The following table gives ionisation energy, electron affinity and minimum direct gap for 7 films with (001) faces. Each value is a calculated one. The method is HSE06@PBE, and the program is GPAW. All structures were first relaxed with PBE. The calculations here used those structures.

| crystal | crystal structure | film | ionisation energy (eV) | electron affinity (eV) | minimum direct gap (eV) |
|---|---|---|---|---|---|
| KBr(001) | rock salt | 6.7 Å | 6.8 | 1.4 | 5.4 |
| BaAg2SnS4(001) | I222 | 4.2 Å | 6.5 | 3.5 | 3.1 |
| Ge(001) | P4_32_12 | 3.6 Å, H-capped | 6.2 | 2.7 | 3.5 |
| MgZnO2(001) | I4_1/amd | 4.3 Å | 6.0 | 3.2 | 4.0 |
| ZrSO(001) | P2_13 | 8.6 Å | 5.7 | 2.4 | 3.5 |
| KSbS2(001) | C2/c | 11.9 Å | 5.2 | 3.1 | 2.2 |
| PbSe(001) | rock salt | 15.5 Å | 4.8 | 3.7 | 1.2 |

In this table, the ionisation energy of KBr(001) is the highest, at 6.8 eV. That of PbSe(001) is the lowest, at 4.8 eV. In most cases, a larger minimum direct gap comes with a higher ionisation energy. MgZnO2(001) and BaAg2SnS4(001) go against this trend. MgZnO2(001) has the larger minimum direct gap of the two, 4.0 eV against 3.1 eV. Yet its ionisation energy is lower: 6.0 eV against 6.5 eV.